The table lists the maximum atomic spin moments of 15 crystals of three elements, calculated with WC in PySCF. The crystal structures had been relaxed with PBEsol before these calculations. The mean atomic masses were not computed but derived from the formulas.

<table>
<tr><th>crystal</th><th>max. spin moment of an atom (μB)</th><th>mean atomic mass (u)</th></tr>
<tr><td>TiAl3N4 (P-43m)</td><td>0.11</td><td>23</td></tr>
<tr><td>Ce2AsN (P3m1)</td><td>1.11</td><td>92</td></tr>
<tr><td>PrTl2Cd (Heusler)</td><td>2.60</td><td>166</td></tr>
<tr><td>PrCdAg2 (Heusler)</td><td>2.60</td><td>117</td></tr>
<tr><td>FeCo2Si (Heusler)</td><td>2.94</td><td>50</td></tr>
<tr><td>VCrBi2 (P-3m1)</td><td>3.45</td><td>130</td></tr>
<tr><td>NdAuSn (P6_3mc)</td><td>3.62</td><td>153</td></tr>
<tr><td>NdCuSn (P6_3mc)</td><td>3.63</td><td>109</td></tr>
<tr><td>NdAgSn (P6_3mc)</td><td>3.65</td><td>124</td></tr>
<tr><td>KSmO2 (P6_3/mmc)</td><td>5.31</td><td>55</td></tr>
<tr><td>SmCuSn (P6_3mc)</td><td>5.74</td><td>111</td></tr>
<tr><td>GdYN2 (P4/mmm)</td><td>7.05</td><td>69</td></tr>
<tr><td>Eu2ZnAl3 (R-3m)</td><td>7.06</td><td>75</td></tr>
<tr><td>Eu2Al3Ga (R-3m)</td><td>7.09</td><td>76</td></tr>
<tr><td>Eu2Al3In (R-3m)</td><td>7.13</td><td>83</td></tr>
</table>

At 7.13 μB, the maximum atomic spin moment of Eu2Al3In is the largest in the table. At 0.11 μB, that of TiAl3N4 is the smallest. Across these crystals, the mean atomic mass varies without a clear dependence on the maximum atomic spin moment. No steady trend in maximum atomic spin moment appears down the group: NdCuSn 3.63 μB, NdAgSn 3.65 μB, NdAuSn 3.62 μB. Splitting the table by whether the crystals contain europium gives a mean maximum atomic spin moment of 7.09 μB for those 3 and 3.48 μB for the others.